### Survey of band gap and mean nearest-neighbour distance across films that contain cadmium

The table lists 8 films that contain cadmium with their band gap and mean nearest-neighbour distance. All values were calculated with r2SCAN in the unnamed code.

| crystal | crystal structure | film | band gap (eV) | mean nearest-neighbour distance (Å) |
|---|---|---|---|---|
| ZnCdO2(010) | Pmn2_1 | 12.2 Å | 0.000 | 1.978 |
| Cd2Ag3BiO6(010) | C2/m | 5.1 Å | 0.431 | 2.092 |
| ZnCd3O4(010) | C2/m | 4.9 Å | 0.000 | 2.102 |
| MgCdHg3S5(100) | Imm2 | 4.1 Å | 1.846 | 2.443 |
| ZnCdSe2(11-20) | P3m1 | 6.2 Å | 2.362 | 2.458 |
| ZnCd2Se2S(100) | I-4m2 | 8.4 Å | 1.938 | 2.460 |
| InCdSbS(11-20) | R3m | 4.4 Å | 2.265 | 2.560 |
| Cd5Se4S(100) | Imm2 | 8.7 Å | 1.847 | 2.562 |

The mean nearest-neighbour distance reaches its maximum for Cd5Se4S(100) and its minimum for ZnCdO2(010). The two values are 2.562 Å and 1.978 Å. A trend is visible. Crystals with a larger mean nearest-neighbour distance mostly show a larger band gap. Not every pair follows this. Cd5Se4S(100) has a mean nearest-neighbour distance of 2.562 Å, and ZnCdSe2(11-20) one of 2.458 Å. The band gap of Cd5Se4S(100) is smaller, however, at 1.847 eV compared with 2.362 eV.